For 9 crystals that contain silicon, Young's modulus and elastic constant C33 were calculated with MACE-MPA-0 using MACE and are tabulated below.

| crystal | Young's modulus (GPa) | C33 (GPa) |
|---|---|---|
| Si9Ge5 (R3m) | 115 | 160 |
| Ni2Pt2SiGe (P-6m2) | 82 | 209 |
| Co3Mo3SiGe2 (P-6) | 202 | 276 |
| Co3PtSi4 (R3) | 212 | 369 |
| Si20Sn3C (P3m1) | 95 | 137 |
| ZrNbSi2O8 (I-4) | 259 | 299 |
| CrSi2 (P6_422) | 340 | 425 |
| Si9Ge (R3m) | 121 | 171 |
| CoNiSi2Sb2 (R3m) | 71 | 138 |

Of all entries, CrSi2 has the highest Young's modulus and CoNiSi2Sb2 the lowest Young's modulus, at 340 GPa and 71 GPa. Where the elastic constant C33 is higher, the Young's modulus is mostly higher as well. The trend does not hold for Ni2Pt2SiGe and Si9Ge5. Ni2Pt2SiGe has the higher elastic constant C33, 209 GPa against 160 GPa, but its Young's modulus is lower, 82 GPa against 115 GPa.